Using PBEsol calculations run in Quantum ESPRESSO 7.5, the band gap, density and maximum zone-centre phonon frequency without LO shift were determined for 10 crystals of three elements. The results are shown below.

| crystal | structure | band gap (eV) | density (g/cm³) | max. phonon at Γ, no LO shift (cm⁻¹) |
|---|---|---|---|---|
| CrCdO4 | I4_1/amd | 2.107 | 4.89 | 920.7 |
| CaAu2Si2 | I4/mmm | 0.000 | 8.80 | 451.0 |
| AlCuTe2 | P3m1 | 0.000 | 5.30 | 346.2 |
| MgZn3O4 | Pm | 1.251 | 5.00 | 544.8 |
| Li2CuPb | F-43m | 0.000 | 7.37 | 360.1 |
| Ga4AsN3 | P-43m | 0.000 | 5.95 | 519.9 |
| KBaF3 | cubic perovskite | 4.414 | 3.91 | 471.6 |
| HfGeO3 | cubic perovskite | 1.447 | 7.39 | 657.9 |
| PbZrO3 | Amm2 | 2.606 | 7.96 | 555.5 |
| ScInN2 | P-6m2 | 0.293 | 5.62 | 539.3 |

Among all entries, the highest maximum zone-centre phonon frequency without LO shift is found for CrCdO4 and the lowest maximum zone-centre phonon frequency without LO shift for AlCuTe2, with values of 920.7 cm⁻¹ and 346.2 cm⁻¹ respectively. In these crystals, a larger band gap generally goes along with a higher maximum zone-centre phonon frequency without LO shift. Comparing KBaF3 with MgZn3O4 shows a departure from the tendency: KBaF3 has the larger band gap (4.414 eV versus 1.251 eV) but the lower maximum zone-centre phonon frequency without LO shift (471.6 cm⁻¹ versus 544.8 cm⁻¹). Taking the 4 crystals that contain oxygen as one group, their mean maximum zone-centre phonon frequency without LO shift comes to 669.7 cm⁻¹, against 448.0 cm⁻¹ for all other crystals in the table.